Below are effective hole mass, volume per atom and effective electron mass of 14 crystals of space group I-4m2. They come from PBE calculations run in GPAW 26.7.0. The mean atomic mass is not a result of the calculations. It follows from the formula.

```
crystal	hole mass (mₑ)	mean atomic mass (u)	volume per atom (Å³)	electron mass (mₑ)
TaInSi2O8	2.5	39.99	11.0	1.48
NbSi2BiO8	0.6	40.50	11.9	1.40
Sc2GeS4	0.2	41.54	20.7	0.48
Si5Sn	0.2	43.19	22.7	0.29
HfTiO4	2.6	48.39	13.1	0.82
MgZn2SeS2	0.4	49.69	22.2	0.17
HfGeO4	4.1	52.52	12.7	0.51
Al2GaAs3	0.2	58.08	23.7	0.08
Al2TlP3	0.2	58.54	23.1	0.12
B8BiSb3As4	0.2	60.03	16.3	0.31
Al2InAs3	0.1	65.59	25.4	0.06
Sc2GeSe4	0.5	68.35	23.7	0.47
Al2InSbAs2	0.1	73.40	27.6	0.05
Al2InSb3	0.1	89.01	32.0	0.04
```

- For the volume per atom, TaInSi2O8 marks the low end of the table and Al2InSb3 the high end.
- As a tendency, a larger volume per atom goes with a smaller effective electron mass.
- Sc2GeSe4 and MgZn2SeS2 go against the tendency. The volume per atom is larger for Sc2GeSe4, at 23.7 Å³ against 22.2 Å³. Its effective electron mass is still larger, at 0.47 mₑ against 0.17 mₑ.
- Averaged over the 4 crystals that contain oxygen, the volume per atom is 12.2 Å³. The remaining crystals give 23.7 Å³.

Calculations with PBE usually overestimate volumes slightly. As a result, they underestimate densities slightly. Whether all of these crystals can be made is not shown by the calculations. Some exist only on paper.